## Table of density and mean nearest-neighbour distance for crystals of three elements

This table covers 11 crystals of three elements. Its columns give the density and mean nearest-neighbour distance. The numbers come from PBEsol calculations run in the unnamed code. The column with the mean atomic mass needs no calculation. You can get it from the formula alone.

| crystal | density (g/cm³) | mean atomic mass (u) | mean nearest-neighbour distance (Å) |
|---|---|---|---|
| RbFeBr4 (P4/mmm) | 3.7 | 77 | 2.72 |
| CaHfN2 (R-3m) | 8.0 | 62 | 2.28 |
| La2Al3Sn (Pmm2) | 5.2 | 80 | 2.82 |
| Al2In3Sb5 (Imm2) | 5.2 | 101 | 2.71 |
| NbRhIr2 (P4/mmm) | 16.6 | 145 | 2.73 |
| Al4GaCo5 (P4/mmm) | 7.0 | 47 | 2.45 |
| Pd4Si3Ge (Pm) | 8.1 | 73 | 2.44 |
| CuAgN (P6_3/mmc) | 8.2 | 62 | 2.17 |
| KLuTe2 (I4/mcm) | 5.6 | 117 | 3.09 |
| CoRuSi4 (C2/m) | 5.6 | 45 | 2.30 |
| CaAgAs (P6_3/mmc) | 5.7 | 74 | 2.77 |

The mean nearest-neighbour distance is largest for KLuTe2. Its value is 3.09 Å. The mean nearest-neighbour distance is smallest for CuAgN. Its value is 2.17 Å. A pattern appears when we sort by mean nearest-neighbour distance. As the mean nearest-neighbour distance becomes larger, the mean atomic mass mostly becomes higher. Some crystals may break the pattern. The trend has exceptions, and CaAgAs and Al2In3Sb5 are one example. CaAgAs has a larger mean nearest-neighbour distance than Al2In3Sb5 (2.77 Å versus 2.71 Å). Still, the mean atomic mass of CaAgAs is lower (74 u versus 101 u). Likewise, La2Al3Sn and NbRhIr2 do not fit the tendency. The mean nearest-neighbour distance of La2Al3Sn, 2.82 Å, is larger than the 2.73 Å of NbRhIr2. Even so, La2Al3Sn has the lower mean atomic mass. Its value is 80 u, while NbRhIr2 has 145 u. The mean nearest-neighbour distance hardly differs between Al2In3Sb5 (2.71 Å) and NbRhIr2 (2.73 Å). The mean atomic mass differs clearly: 101 u for Al2In3Sb5, 145 u for NbRhIr2.